What follows is a table of 9 crystals of space group Cmmm together with their volume per atom, Debye temperature and density, each value calculated with HSE06 in the unnamed plane-wave code.

```
crystal   volume per atom (Å³)  elastic Debye temperature (K)  density (g/cm³)
Al4Ni3Pt                 12.43                            364             8.00
Al4Ni3Ag                 12.83                            460             6.34
Al3Rh5                   13.37                            472             9.25
InWO4                    11.94                            480             8.41
HfSnO4                   12.33                            518             8.11
InMoO4                   11.92                            553             6.38
ScWO4                    11.50                            555             7.05
GaMoO4                   10.33                            688             6.15
AlMoO4                    9.75                            830             5.31
```

For most pairs of crystals in the table, the one whose Debye temperature is higher has the smaller volume per atom. One exception is Al3Rh5 compared with Al4Ni3Pt. Although the Debye temperature of Al3Rh5 is higher, at 472 K against 364 K, its volume per atom of 13.37 Å³ is larger than the 12.43 Å³ of Al4Ni3Pt. The series AlMoO4 830 K, GaMoO4 688 K, InMoO4 553 K differs in a single element that descends one group, and along it the Debye temperature goes down each time. If the crystals that contain molybdenum are taken separately, their 3 values of Debye temperature average 690 K, whereas the others average 475 K.